# Point defects in crystals that contain germanium and their distance to the site's neighbours and change in volume per atom

Below, 18 point defects in crystals that contain germanium are compared by their distance to the site's neighbours and change in volume per atom. Every entry is a calculated result, obtained with PBEsol in the unnamed code.

```
crystal     crystal structure                      defect  mean distance to neighbours (Å)  change in volume (%)
Si5GeN8                    Pm                      10% Ga                             1.86                   2.3
Si4GeC3                    Pm                     16.7% B                             1.95                   1.8
Si7Ge4C                    Cm                      25% Ga                             2.38                  −0.4
MgGeAs2                 I-42d   P-doped, cell of 32 atoms                             2.39                  −0.1
Si2Ge                      Cm  Al-doped, cell of 24 atoms                             2.43                   0.6
Si7Ge                      Cm                    3.57% Al                             2.43                   0.8
Si15Ge                     Cm  Al-doped, cell of 48 atoms                             2.45                   0.5
Si3Ge3Sn2                P3m1                    16.7% As                             2.47                   1.5
Si5Ge7                     C2  Sb-doped, cell of 36 atoms                             2.62                   1.3
SiGe7                  Pmn2_1  Sb-doped, cell of 32 atoms                             2.64                   2.6
PdPt3Si3Ge                 Pm  Al-doped, cell of 32 atoms                             2.65                   0.1
SiGe                       Cm                    16.7% Bi                             2.68                   6.6
TiSiGe                   Fdd2                      25% Zr                             2.79                   4.1
Ti4Si3Ge                 Fmmm                    8.33% As                             2.80                   1.2
GeSn                     P3m1                      25% Bi                             2.82                   5.0
Ti2SiGe                  Pmmm  In-doped, cell of 32 atoms                             2.85                   1.8
Mg2Ge            antifluorite  Bi-doped, cell of 48 atoms                             2.90                   1.4
Zr5Ge3               P6_3/mcm                      10% Ta                             3.19                  −1.7
```

The change in volume per atom does not follow the distance to the site's neighbours in any evident way. With distances to the site's neighbours of 2.65 Å and 2.68 Å, Al-doped PdPt3Si3Ge and SiGe with 16.7% Bi are close in distance to the site's neighbours. In change in volume per atom they are far apart, at 0.1 % and 6.6 %.